## The formation energy, maximum zone-centre phonon frequency without LO shift and density of crystals of space group P4mm from calculation

The table lists the formation energy, maximum zone-centre phonon frequency without LO shift and density of 8 crystals of space group P4mm. I calculated all values with MACE-MPA-0 in MACE.

```
crystal       formation energy (eV/atom)  max. phonon at Γ, no LO shift (cm⁻¹)  density (g/cm³)
Ti2SiPbO6                        -2.4228                                   795             4.96
YSc4AlN6                         -1.6686                                   699             4.46
BaTiO3                           -3.2288                                   554             5.76
LaInCu2Te2O2                     -1.2779                                   406             7.04
NaLiFe2As2                       -0.3445                                   249             5.11
Mn3Co3Ni4                         0.0153                                   240             8.34
TiNi3Ru3Mo                       -0.1755                                   201             9.77
Ge2Sn2TeO                        -0.1074                                   184             6.17
```

The maximum zone-centre phonon frequency without LO shift and the density tend to move in opposite directions in this set. Against this trend, Mn3Co3Ni4 has a density of 8.34 g/cm³, which is higher than the 6.17 g/cm³ of Ge2Sn2TeO, although its maximum zone-centre phonon frequency without LO shift of 240 cm⁻¹ is higher than the 184 cm⁻¹ of Ge2Sn2TeO. In this set, TiNi3Ru3Mo has the highest density and YSc4AlN6 the lowest density, with values of 9.77 g/cm³ and 4.46 g/cm³.